Point defects in crystals that contain tantalum compared by change in volume per atom and distance to the site's neighbours

For this exercise we calculated the change in volume per atom and distance to the site's neighbours of 17 point defects in crystals that contain tantalum with rev-vdW-DF2, using VASP, and collected the results in the table.

```
crystal     crystal structure                                              defect  change in volume (%)  mean distance to neighbours (Å)
TaMoTe4                 P-6m2                          Sb-doped, cell of 24 atoms                 3.105                            2.963
TaMo3Se8                P-6m2                                            12.5% Bi                 2.518                            2.989
Ta2Se                  P4/nmm                                            6.25% Sb                 2.184                            3.057
TaWSeS3                  P3m1                                            5.56% Sb                 1.786                            2.919
TaWMo2S8                 P3m1                                            4.17% Sb                 1.355                            2.949
TaMoSe2S2               P-6m2                          Cl-doped, cell of 24 atoms                 0.425                            2.575
TaTeS                   P-6m2                                              25% Nb                 0.100                            2.797
TaWSe2S2                 P3m1                                             12.5% P                -0.084                            2.427
TaTeSe                  P-6m2                          Nb-doped, cell of 24 atoms                -0.106                            2.807
TaWTeS3                  P3m1                                            16.7% Cl                -0.269                            2.538
TaMoTe3S                 P3m1                                            16.7% Bi                -0.352                            2.963
ZrHfTa2Se8               P2/m                                            6.25% As                -0.402                            2.627
TaMo3S8                 P-6m2                                             4.17% N                -0.451                            2.025
TaW3Te2S6                P3m1                                              25% Sb                -0.844                            2.878
TaWSe4                  P-6m2  6.25% As, +0.5% biaxial strain in the (0001) plane                -1.970                            2.558
HfTaTe2S2                P3m1                                              25% Br                -2.018                            2.739
TaWTe2Se2                P3m1       25% N, +2% biaxial strain in the (0001) plane                -6.099                            2.145
```

- In most cases, the crystal with the larger change in volume per atom also has the larger distance to the site's neighbours.
- TaWSe2S2 with 12.5% P and TaW3Te2S6 with 25% Sb go against this. The change in volume per atom is larger for TaWSe2S2 with 12.5% P (-0.084 %) than for TaW3Te2S6 with 25% Sb (-0.844 %), whereas the distance to the site's neighbours of TaWSe2S2 with 12.5% P, 2.427 Å, is smaller than that of TaW3Te2S6 with 25% Sb, 2.878 Å.
- A second exception is Cl-doped TaMoSe2S2 compared with TaMoTe3S with 16.7% Bi: the change in volume per atom of Cl-doped TaMoSe2S2 is larger (0.425 % against -0.352 %), yet its distance to the site's neighbours is smaller (2.575 Å against 2.963 Å).
- No crystal in the table exceeds Sb-doped TaMoTe4 in change in volume per atom (3.105 %), and none falls below TaWTe2Se2 with 25% N (-6.099 %).